Table of density of states near the Fermi level, formation energy and volume per atom for crystals of space group R3m

This table holds the density of states near the Fermi level, formation energy and volume per atom of 15 crystals of space group R3m. The numbers come from PBE+D3(BJ) calculations run in the unnamed code.

```
crystal      DOS within 0.2 eV of the Fermi level (states/eV per atom)  formation energy (eV/atom)  volume per atom (Å³)
GaSbTe2Se                                                         0.18                      -0.209                27.076
Cd2BiCl                                                           0.20                      -0.191                34.238
Na2Ga2TeSe3                                                       0.91                      -0.137                26.573
Hg2AsBr                                                           0.14                      -0.139                31.810
SiSnSb2                                                           0.18                       0.262                34.374
ScBi3Te2Se                                                        0.53                      -0.290                29.040
Li2Ga2TeSe3                                                       0.51                      -0.383                22.363
Ga2Cu2TeSe3                                                       0.46                      -0.103                22.474
ZnSiSb2                                                           0.20                       0.155                27.423
Mg2CuHgO4                                                         0.23                      -1.489                10.574
TaAsCl                                                            0.52                      -0.523                19.301
Mg2HgGeO4                                                         0.25                      -1.674                12.476
Zn2SbBr                                                           0.14                      -0.210                28.641
Mg2HgSnO4                                                         0.04                      -1.742                14.768
MoPBr                                                             0.18                      -0.315                18.154
```

As a rule, a higher formation energy comes with a larger volume per atom. There may be exceptions. Not all crystals follow it. Ga2Cu2TeSe3 has a higher formation energy than ScBi3Te2Se, -0.103 eV/atom versus -0.290 eV/atom. Its volume per atom, however, is smaller: 22.474 Å³ versus 29.040 Å³. Likewise, ZnSiSb2 does not follow the trend when set against Cd2BiCl. Its formation energy is higher (0.155 eV/atom versus -0.191 eV/atom). But its volume per atom is smaller (27.423 Å³ versus 34.238 Å³). Split the table into two groups. The 3 crystals that contain magnesium have a mean formation energy of -1.635 eV/atom. The rest have a mean of -0.174 eV/atom.